### Computed values of effective hole mass and effective electron mass across crystals that contain lutetium

The table below lists the effective hole mass and effective electron mass of 9 crystals that contain lutetium, calculated with r2SCAN in VASP 6.6.1. The atomic positions and cell parameters were fixed at the result of a preceding relaxation with PBEsol. The mean atomic mass is obtained from the composition and does not depend on the calculations.

| crystal | structure | mean atomic mass (u) | hole mass (mₑ) | electron mass (mₑ) |
|---|---|---|---|---|
| LaLuO3 | Pnma | 72.4 | 1.2 | 2.0 |
| LaLuO3 | P3m1 | 72.4 | 1.2 | 1.1 |
| LaLuSc2O6 | R32 | 50.0 | 0.8 | 0.7 |
| LuY3Si6N8O6 | Cm | 34.1 | 1.5 | 0.6 |
| LuYSi2O7 | C2 | 39.3 | 2.6 | 0.5 |
| LuPO4 | I4_1/amd | 45.0 | 3.0 | 0.5 |
| LuYAl2O6 | P-3m1 | 41.4 | 1.2 | 0.4 |
| K2LuAgI6 | Fm-3m | 112.2 | 0.5 | 0.3 |
| Rb2LuAgI6 | Fm-3m | 121.5 | 0.5 | 0.3 |

Crystals with a larger effective hole mass tend to have a lower mean atomic mass, although the relation is not strict. Not every pair follows the trend, however. LuPO4 has a larger effective hole mass than LuY3Si6N8O6, with 3.0 mₑ compared with 1.5 mₑ, but its mean atomic mass of 45.0 u is higher than the 34.1 u of LuY3Si6N8O6.